This entry records elastic constant C12, elastic constant C11 and Debye temperature for 11 crystals of two elements. None of the values are measured: each comes from an r2SCAN+D3(BJ) calculation in VASP 6.6.1.

```
crystal     structure  C12 (GPa)  C11 (GPa)  elastic Debye temperature (K)
GaN          wurtzite        137      373.2                          638.7
RuS2             Pa-3         62      445.8                          627.1
Mg3P2           P-3m1         60      132.0                          472.5
SrO         rock salt         48      194.0                          449.2
SrH2         fluorite         19       75.1                          387.1
Sr2Si    antifluorite         13       72.0                          254.3
InAs         wurtzite         44      101.2                          246.7
SrTe        rock salt         10       88.5                          217.6
LuIn3      Cu3Au type         44      105.8                          207.3
CuBr         wurtzite         47       65.2                          169.2
Ba2Si    antifluorite          9       52.0                          166.2
```

The Debye temperature is highest for GaN (638.7 K) and lowest for Ba2Si (166.2 K). Taken across the table, the crystals with the higher Debye temperature mostly show the higher elastic constant C11 too. It does not hold for SrH2 against LuIn3: Debye temperature 387.1 K against 207.3 K, but elastic constant C11 75.1 GPa against 105.8 GPa, so the elastic constant C11 of SrH2 is lower.